The 13 films that contain sulfur in the table are listed with their electron affinity, ionisation energy and band gap. These were obtained from calculations with HSE06@PBE in GPAW 26.7.0. The structures used here are those relaxed with PBEsol.

\begin{tabular}{lrrrrr}
\hline
crystal & crystal structure & film & electron affinity (eV) & ionisation energy (eV) & band gap (eV) \\
\hline
MgZnS2(11-20) & R3m & 3.9 Å & 2.94 & 7.208 & 4.27 \\
MgZn3S4(11-20) & P3m1 & 7.7 Å & 3.04 & 7.054 & 4.02 \\
LiGaS2(100) & Pmn2\_1 & 13.3 Å & 3.44 & 6.782 & 3.34 \\
AgGaS2(110) & I-42d & 12.0 Å & 4.02 & 6.763 & 2.75 \\
Ga2SeS2(010) & Cc & 13.1 Å & 4.23 & 6.674 & 2.44 \\
Ga2S3(010) & Cc & 12.8 Å & 3.86 & 6.615 & 2.76 \\
NaInS2(11-20) & R-3m & 3.8 Å & 2.96 & 6.500 & 3.54 \\
AgBi2S3Cl(010) & P2\_1/m & 4.0 Å & 3.59 & 6.086 & 2.49 \\
Hg5Se2S3(110) & – & 10 Å, Se at the surface & 4.58 & 5.775 & 1.19 \\
Mg2SeS(11-20) & R-3m & 5.6 Å & 3.86 & 5.211 & 1.35 \\
Pb3TeSeS(11-20) & P3m1 & 6.5 Å & 3.90 & 4.792 & 0.90 \\
BaSnS2(010) & P2\_1/c & 18.0 Å & 1.73 & 4.074 & 2.35 \\
Na2S(001) & Pnma & 4.2 Å & 1.29 & 3.764 & 2.47 \\
\hline
\end{tabular}

- In the table, MgZnS2(11-20) has the largest band gap, at 4.27 eV, and Pb3TeSeS(11-20) has the smallest band gap, at 0.90 eV.
- A larger band gap generally goes with a higher ionisation energy.
- Compare Na2S(001) with Hg5Se2S3(110): the band gap is 2.47 eV and 1.19 eV, so Na2S(001) has the larger band gap. The ionisation energy of Na2S(001) (3.764 eV) is nevertheless lower than that of Hg5Se2S3(110) (5.775 eV).
- Compare AgBi2S3Cl(010) and Na2S(001): band gap 2.49 eV and 2.47 eV, ionisation energy 6.086 eV and 3.764 eV. The first pair is close, the second is not.